### Crystals of space group Imm2 that contain carbon compared by bulk modulus, formation energy and Debye temperature

The table lists the bulk modulus, formation energy and Debye temperature of 12 crystals of space group Imm2 that contain carbon, calculated with PET-OMAD-S in UPET 0.3.1. These results say nothing about whether each crystal can be made. Some exist only on paper.

```
crystal	bulk modulus (GPa)	formation energy (eV/atom)	elastic Debye temperature (K)
Zr4HfCN4	233.5	-1.794	588.40
Ti2VCN2	271.7	-1.437	862.95
Ta4NbWC2N4	302.4	-0.906	533.56
Ti2W2CN	219.7	-0.680	422.08
Ta2NbV2C5	291.5	-0.576	590.74
Ti2SiC	186.6	-0.565	731.77
HfTaWC3	294.8	-0.541	460.47
TiRuMo2C2	228.6	-0.196	526.89
Si7C3	138.2	0.071	757.66
Si9C	99.3	0.091	621.26
SiSn8C	53.2	0.357	186.53
Ge4Sn2Pb3C	50.3	0.473	192.25
```

Where the bulk modulus is higher, the formation energy tends to be lower. An exception: HfTaWC3 has a higher bulk modulus than Zr4HfCN4 (294.8 GPa against 233.5 GPa), and still its formation energy of -0.541 eV/atom is higher than that of Zr4HfCN4, -1.794 eV/atom. At 0.473 eV/atom, the formation energy of Ge4Sn2Pb3C is the highest. At -1.794 eV/atom, that of Zr4HfCN4 is the lowest. For the 4 crystals that contain nitrogen, the mean formation energy is -1.204 eV/atom. For the rest it is -0.111 eV/atom.